Calculations with PBE in CP2K supply the ionisation energy and band gap of the 6 films that contain rubidium gathered in the following table. Prior to the calculations, r2SCAN was used to relax the crystal structures.

| crystal | crystal structure | film | ionisation energy (eV) | band gap (eV) |
|---|---|---|---|---|
| Rb2PtC2(11-20) | P-3m1 | 5.5 Å | 1.106 | 0.6 |
| Rb2PdC2(11-20) | P-3m1 | 10.7 Å | 2.298 | 1.0 |
| Rb2Se(110) | antifluorite | 17.2 Å | 3.324 | 1.5 |
| RbBr(110) | rock salt | 14.9 Å | 5.402 | 3.7 |
| RbCl(001) | rock salt | 10.0 Å | 6.006 | 4.8 |
| Rb2SiF6(110) | Fm-3m | 12.2 Å | 8.059 | 6.6 |

Between Rb2PtC2(11-20) and Rb2SiF6(110) lies the full spread in ionisation energy, from 1.106 eV to 8.059 eV. Every crystal holds the same rank by band gap as by ionisation energy.